Calculated formation energy, bulk modulus and Debye temperature for crystals of space group Cm

I ran PET-OMat-S calculations in UPET on 7 crystals of space group Cm, and the table below collects their formation energy, bulk modulus and Debye temperature.

| crystal | formation energy (eV/atom) | bulk modulus (GPa) | elastic Debye temperature (K) |
|---|---|---|---|
| CdAg2SnTe3S | -0.255 | 38 | 158 |
| Na5Sb5P6H2 | -0.075 | 21 | 213 |
| MgPb4SeS4 | -0.682 | 48 | 219 |
| SiGe5Sn6 | 0.066 | 45 | 248 |
| Fe2NiPdB2 | -0.140 | 185 | 464 |
| Si7GeSnC3 | 0.291 | 107 | 519 |
| Ta2W4CN5 | -0.515 | 357 | 525 |

I find the highest formation energy for Si7GeSnC3 (0.291 eV/atom) and the lowest for MgPb4SeS4 (-0.682 eV/atom). In this table, the formation energy and the bulk modulus show no clear relation.